**Calculated outward shift of the neighbours, defect formation energy and maximum shift of a host atom of point defects in crystals that contain antimony**

The table below lists the outward shift of the neighbours, defect formation energy and maximum shift of a host atom I have calculated so far for 9 point defects in crystals that contain antimony, using rev-vdW-DF2 in VASP.

| crystal | crystal structure | defect | mean outward shift of neighbours (Å) | defect formation energy (eV) | max. shift of a host atom (Å) |
|---|---|---|---|---|---|
| GeBi3SbTe7 | P3m1 | Sb-on-Bi antisite (site 3 of 3), cell of 36 atoms | -0.049 | 0.242 | 0.068 |
| Bi2Sb2Te5Se | Pm | Bi-on-Sb antisite (next to 1 Se and 5 Te), cell of 30 atoms | 0.051 | -0.239 | 0.086 |
| GeSb2S4 | R3m | S vacancy (site 2 of 4), cell of 27 atoms | -0.095 | 1.495 | 0.106 |
| Bi2Sb2Te3S3 | R3m | S vacancy (site 1 of 3), cell of 29 atoms | -0.097 | 1.966 | 0.157 |
| YGe2SbTe5 | P3m1 | Te vacancy (next to 6 Ge), cell of 35 atoms | -0.092 | 2.521 | 0.179 |
| GeSb2Te3Se | R3m | Sb vacancy (site 1 of 2), cell of 27 atoms | -0.029 | 1.492 | 0.205 |
| GeBiSbSe4 | R3m | Se-on-Sb antisite, cell of 28 atoms | 0.063 | 1.382 | 0.224 |
| BiSbTe2Se | R3m | Se vacancy (6-fold site), cell of 29 atoms | -0.126 | 2.065 | 0.283 |
| GeSb2Te2S2 | R3m | Sb vacancy (site 1 of 2), cell of 27 atoms | 0.083 | 0.793 | 0.287 |

As far as I can see, the outward shift of the neighbours tends to run against the defect formation energy: where the defect formation energy is higher, the outward shift of the neighbours is usually smaller. The trend does not hold for the Te vacancy in YGe2SbTe5 and the S vacancy in Bi2Sb2Te3S3. Although the defect formation energy of the Te vacancy in YGe2SbTe5 is higher (2.521 eV compared with 1.966 eV), its outward shift of the neighbours of -0.092 Å is larger than the -0.097 Å of the S vacancy in Bi2Sb2Te3S3. The Sb vacancy in GeSb2Te2S2 comes out with the largest outward shift of the neighbours in the table, 0.083 Å, while the smallest outward shift of the neighbours, -0.126 Å, belongs to the Se vacancy in BiSbTe2Se. I treat the defects as neutral, with energies for atoms exchanged with the pure elements.